### Computed change in volume per atom, substitution energy and distance to the site's neighbours, point defects in crystals that contain zinc

The table lists the change in volume per atom, substitution energy and distance to the site's neighbours of 20 point defects in crystals that contain zinc, calculated with PET-OMat-S in UPET.

```json
[
  {"crystal": "MgZnTe2", "crystal structure": "P3m1", "defect": "Cl-doped, cell of 36 atoms", "change in volume (%)": -0.2, "substitution energy (eV)": -0.80, "mean distance to neighbours (Å)": 2.896},
  {"crystal": "ZnCu2SiTe4", "crystal structure": "I-42m", "defect": "V-doped, cell of 32 atoms", "change in volume (%)": 0.2, "substitution energy (eV)": 0.10, "mean distance to neighbours (Å)": 2.597},
  {"crystal": "Na2ZnGeO4", "crystal structure": "C2/m", "defect": "Ga-doped, cell of 32 atoms", "change in volume (%)": 0.9, "substitution energy (eV)": 0.18, "mean distance to neighbours (Å)": 2.055},
  {"crystal": "NaZnH3", "crystal structure": "cubic perovskite", "defect": "Cd-doped, cell of 40 atoms", "change in volume (%)": 1.4, "substitution energy (eV)": 2.62, "mean distance to neighbours (Å)": 2.708},
  {"crystal": "ZnSnF6", "crystal structure": "Pm", "defect": "Pb-doped, cell of 32 atoms", "change in volume (%)": 2.0, "substitution energy (eV)": 2.64, "mean distance to neighbours (Å)": 2.135},
  {"crystal": "ZnCd3Se4", "crystal structure": "P-43m", "defect": "Li-doped, cell of 32 atoms", "change in volume (%)": 0.3, "substitution energy (eV)": -0.41, "mean distance to neighbours (Å)": 2.560},
  {"crystal": "Zn2BeCd3S6", "crystal structure": "P3m1", "defect": "Al-doped, cell of 36 atoms", "change in volume (%)": -1.5, "substitution energy (eV)": -0.55, "mean distance to neighbours (Å)": 2.286},
  {"crystal": "Cu2ZnSnS4", "crystal structure": "I-42m", "defect": "Zr-doped, cell of 32 atoms", "change in volume (%)": 3.0, "substitution energy (eV)": -0.75, "mean distance to neighbours (Å)": 2.434},
  {"crystal": "ZnGeN2", "crystal structure": "Pna2_1", "defect": "Sn-doped, cell of 32 atoms", "change in volume (%)": 2.3, "substitution energy (eV)": 1.16, "mean distance to neighbours (Å)": 2.058},
  {"crystal": "ZnBeO2", "crystal structure": "P3m1", "defect": "B-doped, cell of 36 atoms", "change in volume (%)": -0.9, "substitution energy (eV)": 2.74, "mean distance to neighbours (Å)": 1.548},
  {"crystal": "ZnAl6", "crystal structure": "R-3m", "defect": "Fe-doped, cell of 28 atoms", "change in volume (%)": -2.7, "substitution energy (eV)": -0.20, "mean distance to neighbours (Å)": 2.760},
  {"crystal": "Zn3SeS2", "crystal structure": "Cm", "defect": "Cl-doped, cell of 36 atoms", "change in volume (%)": 0.3, "substitution energy (eV)": 0.26, "mean distance to neighbours (Å)": 2.619},
  {"crystal": "ZnO", "crystal structure": "wurtzite", "defect": "Te-doped, cell of 36 atoms", "change in volume (%)": 3.2, "substitution energy (eV)": 3.94, "mean distance to neighbours (Å)": 2.361},
  {"crystal": "Zn2SiSnO6", "crystal structure": "R3", "defect": "In-doped, cell of 40 atoms", "change in volume (%)": 1.3, "substitution energy (eV)": 0.84, "mean distance to neighbours (Å)": 2.115},
  {"crystal": "Mg4ZnO5", "crystal structure": "R-3m", "defect": "Li-doped, cell of 40 atoms", "change in volume (%)": 0.2, "substitution energy (eV)": 2.04, "mean distance to neighbours (Å)": 2.166},
  {"crystal": "Ba2ZnTeO6", "crystal structure": "Fm-3m", "defect": "K-doped, cell of 30 atoms", "change in volume (%)": -0.4, "substitution energy (eV)": 4.17, "mean distance to neighbours (Å)": 2.946},
  {"crystal": "ZnCdSe2", "crystal structure": "P6_3mc", "defect": "P-doped, −1.5% biaxial strain in the (0001) plane, cell of 32 atoms", "change in volume (%)": -0.5, "substitution energy (eV)": 1.32, "mean distance to neighbours (Å)": 2.355},
  {"crystal": "Zn5HgSe3S3", "crystal structure": "P3m1", "defect": "P-doped, cell of 36 atoms", "change in volume (%)": 0.2, "substitution energy (eV)": 1.29, "mean distance to neighbours (Å)": 2.409},
  {"crystal": "ZnBeS2", "crystal structure": "P3m1", "defect": "Cl-doped, −3% biaxial strain in the (0001) plane, cell of 36 atoms", "change in volume (%)": 0.6, "substitution energy (eV)": 0.87, "mean distance to neighbours (Å)": 2.408},
  {"crystal": "ZnGaAu", "crystal structure": "P-62m", "defect": "In-doped, cell of 27 atoms", "change in volume (%)": 2.6, "substitution energy (eV)": 1.08, "mean distance to neighbours (Å)": 2.848}
]
```

The substitution energy ranges from -0.80 eV for Cl-doped MgZnTe2 to 4.17 eV for K-doped Ba2ZnTeO6. No clear link between substitution energy and distance to the site's neighbours appears in these data. The substitution energy of Cd-doped NaZnH3, 2.62 eV, is close to that of Pb-doped ZnSnF6, 2.64 eV. The distance to the site's neighbours is not: 2.708 Å for Cd-doped NaZnH3, 2.135 Å for Pb-doped ZnSnF6.